## Crystals with the rock-salt structure and their densities

For 12 crystals with the rock-salt structure we ran SOGGA calculations in VASP. The table shows the resulting densities. The mean atomic mass column is not computed by the method. It is fixed by the formula of each crystal.

<table>
<tr><th>crystal</th><th>density (g/cm³)</th><th>mean atomic mass (u)</th></tr>
<tr><td>ScAs</td><td>5.057</td><td>59.9</td></tr>
<tr><td>LuS</td><td>9.264</td><td>103.5</td></tr>
<tr><td>ZnTe</td><td>7.208</td><td>96.5</td></tr>
<tr><td>AlSe</td><td>4.526</td><td>53.0</td></tr>
<tr><td>LuSe</td><td>9.927</td><td>127.0</td></tr>
<tr><td>YN</td><td>6.010</td><td>51.5</td></tr>
<tr><td>CdO</td><td>8.241</td><td>64.2</td></tr>
<tr><td>InSe</td><td>6.652</td><td>96.9</td></tr>
<tr><td>CoO</td><td>6.966</td><td>37.5</td></tr>
<tr><td>InP</td><td>6.047</td><td>72.9</td></tr>
<tr><td>InAs</td><td>7.083</td><td>94.9</td></tr>
<tr><td>PtS</td><td>12.446</td><td>113.6</td></tr>
</table>

- Crystals with a higher density tend to have a higher mean atomic mass as well, though not in every case.
- Compare CdO with InSe: CdO has a higher density (8.241 g/cm³ versus 6.652 g/cm³), and still its mean atomic mass of 64.2 u is lower than the 96.9 u of InSe.
- The heavier atoms of InSe would by themselves make it denser than CdO. It is less dense all the same, because each atom takes up more room, 24.2 Å³ compared with 12.9 Å³.
- Among these crystals, PtS has the highest density (12.446 g/cm³) and AlSe the lowest (4.526 g/cm³).
- The density of CoO (6.966 g/cm³) is very close to that of InAs (7.083 g/cm³). Their mean atomic mass, 37.5 u and 94.9 u, is clearly different.